This table reports calculated band gaps for 9 crystals of space group C2 that contain germanium. The calculations were made with PBEsol in Quantum ESPRESSO. Before these calculations, I relaxed the crystal structures with PBE. The mean atomic mass in the table is not a result of the calculations but follows from the chemical formula.

| crystal | band gap (eV) | mean atomic mass (u) |
|---|---|---|
| ZrTa2Si4Ge2 | 0.0 | 79 |
| Hf3GeO8 | 4.5 | 61 |
| Si2GeSnO8 | 3.3 | 31 |
| Ta2WSi4Ge2 | 0.0 | 89 |
| Ta2NbSi4Ge2 | 0.0 | 79 |
| SiGe3O8 | 3.6 | 31 |
| TiTa2Si4Ge2 | 0.0 | 74 |
| Si3Ge3N8 | 2.7 | 30 |
| Si3GeO8 | 4.6 | 24 |

The 4 crystals that contain tantalum have a mean band gap of 0.0 eV, and the others one of 3.7 eV. A higher mean atomic mass usually goes with a smaller band gap in this table. Compared with Si3Ge3N8, Hf3GeO8 has a higher mean atomic mass, 61 u against 30 u. Its band gap, however, is larger: 4.5 eV for Hf3GeO8 and 2.7 eV for Si3Ge3N8. PBEsol usually gives band gaps that are smaller than measured.